Using Quantum ESPRESSO 7.5 with PBEsol, we computed the density, lattice parameter a and c-axis product of resistivity and mean free path for a set of 11 crystals of the WC type, listed in the table that follows.

| crystal | density (g/cm³) | a (Å) | c-axis product of resistivity and mean free path (×10⁻¹⁶ Ω m²) |
|---|---|---|---|
| FeNi | 8.9 | 2.472 | 8.59 |
| LiPt | 12.5 | 2.715 | 29.24 |
| CoOs | 17.0 | 2.636 | 5.91 |
| NiMo | 9.9 | 2.655 | 6.48 |
| CdPd | 10.9 | 2.960 | 11.12 |
| FeCo | 9.7 | 2.422 | 4.17 |
| CuRu | 10.8 | 2.605 | 5.81 |
| ZnPt | 15.2 | 2.831 | 7.08 |
| NiCu | 9.4 | 2.464 | 10.34 |
| MoSb | 9.4 | 3.525 | 13.70 |
| ZrTi | 5.9 | 3.059 | 14.07 |

Sorting the table by lattice parameter a shows that the c-axis product of resistivity and mean free path mostly increases along with it, in the sense that a larger lattice parameter a tends to go with a larger c-axis product of resistivity and mean free path. An exception to this trend shows up with CoOs and NiCu. Although CoOs has the larger lattice parameter a of the two (2.636 Å against 2.464 Å), its c-axis product of resistivity and mean free path is smaller, at 5.91 ×10⁻¹⁶ Ω m² against 10.34 ×10⁻¹⁶ Ω m². At the top of the range, the c-axis product of resistivity and mean free path of LiPt is largest, at 29.24 ×10⁻¹⁶ Ω m². At the bottom sits FeCo, with 4.17 ×10⁻¹⁶ Ω m².